The bulk modulus and Young's modulus of crystals that contain indium

Here we collect calculated values of the bulk modulus and Young's modulus for 12 crystals that contain indium. Every value comes from MACE-MPA-0 calculations run in MACE.

| crystal | structure | bulk modulus (GPa) | Young's modulus (GPa) |
|---|---|---|---|
| Sc8AlInN10 | P4/m | 200 | 351.67 |
| ScAlIn2N4 | Pmmm | 192 | 270.88 |
| InAuPd2Sn | P3m1 | 86 | 64.42 |
| Mn2In3Rh2Sb | Pm | 85 | 81.45 |
| YSc3In2P5N | C2/m | 82 | 106.15 |
| CaAl8InCo2 | Cmmm | 78 | 97.01 |
| InCuAg2 | Pmm2 | 78 | 57.65 |
| In4Si3O12 | I-43d | 73 | 87.55 |
| GaIn3P4 | Pmm2 | 70 | 81.59 |
| AlGa6InAs8 | Pm | 62 | 75.62 |
| AlGaIn2Sb4 | Pmm2 | 46 | 53.96 |
| GaInSb2 | Pmn2_1 | 44 | 55.13 |

There is a tendency, rather than a strict rule, for a higher Young's modulus to accompany a higher bulk modulus. One case running against this is In4Si3O12, whose Young's modulus (87.55 GPa) exceeds that of InAuPd2Sn (64.42 GPa) while its bulk modulus (73 GPa) is lower than that of InAuPd2Sn (86 GPa). The Young's modulus ranges from 53.96 GPa for AlGaIn2Sb4 up to 351.67 GPa for Sc8AlInN10. Of the crystals in the table, 3 contain nitrogen. Their Young's modulus averages 242.90 GPa, against 72.71 GPa for the others.

Bear in mind that such calculations say nothing about whether each of these crystals can be made. Some are known only on paper.